### Maximum gap near the Fermi level and defect formation energy for a set of point defects in crystals that contain oxygen

Set out below are the maximum gap near the Fermi level and defect formation energy of 16 point defects in crystals that contain oxygen. Every value was calculated with Quantum ESPRESSO, using PBEsol.

```
crystal    crystal structure                                               defect  max. gap near the Fermi level (eV)  defect formation energy (eV)
MgZnO2                  P3m1                     F interstitial, cell of 37 atoms                                 1.8                         -0.45
Y2ScAlO6               P-6m2                     H interstitial, cell of 31 atoms                                 1.8                          2.11
Li8TiO6               P6_3cm  O vacancy (next to 4 Li and 1 Ti), cell of 29 atoms                                 2.0                          6.39
SiGe2SnO8               Cmmm                    Li interstitial, cell of 25 atoms                                 2.0                          0.12
MgO                rock salt                     H interstitial, cell of 55 atoms                                 2.2                          3.73
Mg2VBO6                   R3                     F interstitial, cell of 41 atoms                                 2.3                          0.39
SrAl4O7                 C2/c                    Sr interstitial, cell of 25 atoms                                 2.5                          1.96
Hf3TiO8                P-43m            O vacancy (4-fold site), cell of 23 atoms                                 2.5                          5.86
MgH4C4O4                  C2            O vacancy (site 2 of 2), cell of 25 atoms                                 2.5                          4.94
Ta2O5                   Pbam            O vacancy (site 1 of 3), cell of 27 atoms                                 2.6                          6.07
AlGa2InO6                 R3                  Al-on-In antisite, cell of 40 atoms                                 2.7                         -3.37
BAsO4                    I-4                   As-on-B antisite, cell of 30 atoms                                 2.7                          5.21
YScO3                   C2/m                         Sc vacancy, cell of 29 atoms                                 2.8                         11.87
Zr2HfTiO8              I-42m                     O interstitial, cell of 25 atoms                                 3.1                          1.75
MgTiO3                   R-3                  Ti-on-Mg antisite, cell of 40 atoms                                 3.2                          0.71
AlBiO3                   R3c                         Bi vacancy, cell of 39 atoms                                 3.2                          5.96
```

As far as these crystals are concerned, the maximum gap near the Fermi level and the defect formation energy seem to vary independently.